For 11 crystals of three elements, the formation energy and mean nearest-neighbour distance were calculated with LDA in Quantum ESPRESSO. The values are collected in the following table. The mean atomic mass follows from the chemical formula, so it does not depend on the calculations.

```
crystal            formation energy (eV/atom)  mean atomic mass (u)  mean nearest-neighbour distance (Å)
ZrAlIr4 (F-43m)                       -0.3656                 147.8                                2.698
TaNi2Pb (Heusler)                      0.1081                 126.4                                2.659
ZrTaV4 (F-43m)                        -0.0054                  79.3                                2.646
WMoN2 (Pmm2)                          -0.6452                  77.0                                2.149
Al2CuAg (Heusler)                     -0.0427                  56.3                                2.637
CaNi2P2 (I4/mmm)                      -0.9901                  43.9                                2.374
NbSiC2 (P3m1)                          0.1483                  36.3                                1.939
MgZn2O3 (C2/m)                        -2.0859                  33.8                                2.091
GaPO4 (P3_121)                        -2.4331                  27.4                                1.580
KHF2 (I4/mcm)                         -2.5157                  19.5                                1.517
B2PN (P-3m1)                           0.9398                  16.7                                1.902
```

Of all entries, ZrAlIr4 shows the largest mean nearest-neighbour distance and KHF2 the smallest, with values of 2.698 Å and 1.517 Å. The table shows a tendency for the mean atomic mass to be higher in crystals whose mean nearest-neighbour distance is larger.

One counterexample is Al2CuAg, whose mean nearest-neighbour distance of 2.637 Å is larger than that of WMoN2 (2.149 Å). Its mean atomic mass of 56.3 u is nevertheless lower than the 77.0 u found for WMoN2. The mean atomic mass of TaNi2Pb is 126.4 u and that of Al2CuAg is 56.3 u, a clear difference, even though their mean nearest-neighbour distance is nearly equal at 2.659 Å and 2.637 Å.